# Crystals that contain indium: band gaps

The table lists band gaps for 9 crystals that contain indium, calculated with SCAN in GPAW 26.7.0. Geometries come from an earlier relaxation with r2SCAN+D3(BJ). Mean atomic mass is taken from the formula alone.

```
crystal             mean atomic mass (u)  band gap (eV)
GaInS2 (P6_3mc)                     62.2           1.39
InSe (P6_3mc)                       96.9           0.71
ScInTe3 (P3m1)                     108.5           0.52
GaInS2 (R3m)                        62.2           1.37
InTe (P-6m2)                       121.2           0.55
GaInS2 (P3m1)                       62.2           1.37
InB5N6 (P-62m)                      21.1           2.63
In2SeS (Cm)                         85.2           1.40
NbInTe2Se2 (P-6m2)                 103.5           0.00
```

Band gap is largest for InB5N6 (2.63 eV) and smallest for NbInTe2Se2 (0.00 eV). Crystals with a larger band gap mostly have a lower mean atomic mass, with some exceptions. InTe and NbInTe2Se2 go against this: InTe has the larger band gap (0.55 eV against 0.00 eV) but the higher mean atomic mass (121.2 u against 103.5 u). Likewise, In2SeS has a larger band gap than GaInS2 (R3m) (1.40 eV vs. 1.37 eV) but a higher mean atomic mass (85.2 u vs. 62.2 u). For the 3 crystals that contain tellurium, mean band gap is 0.36 eV. For all others it is 1.48 eV.